## Table of mean nearest-neighbour distance and formation energy for crystals of space group P6/mmm that contain gallium

The table lists the mean nearest-neighbour distance and formation energy of 6 crystals of space group P6/mmm that contain gallium, calculated with PBEsol in GPAW. The mean atomic masses are determined by the formulas, not by the calculations.

```
crystal       mean nearest-neighbour distance (Å)  formation energy (eV/atom)  mean atomic mass (u)
La2Al3Ga3Pt4                                 2.70                       −0.91                   112
CeGa2                                        2.70                       −0.57                    93
LaTiGa4                                      2.70                       −0.49                    78
SrTiGa4                                      2.66                       −0.33                    69
KGa9Co2                                      2.52                       −0.29                    65
GaFe2                                        2.40                        0.01                    60
```

There is a general tendency for the formation energy to be lower where the mean nearest-neighbour distance is larger.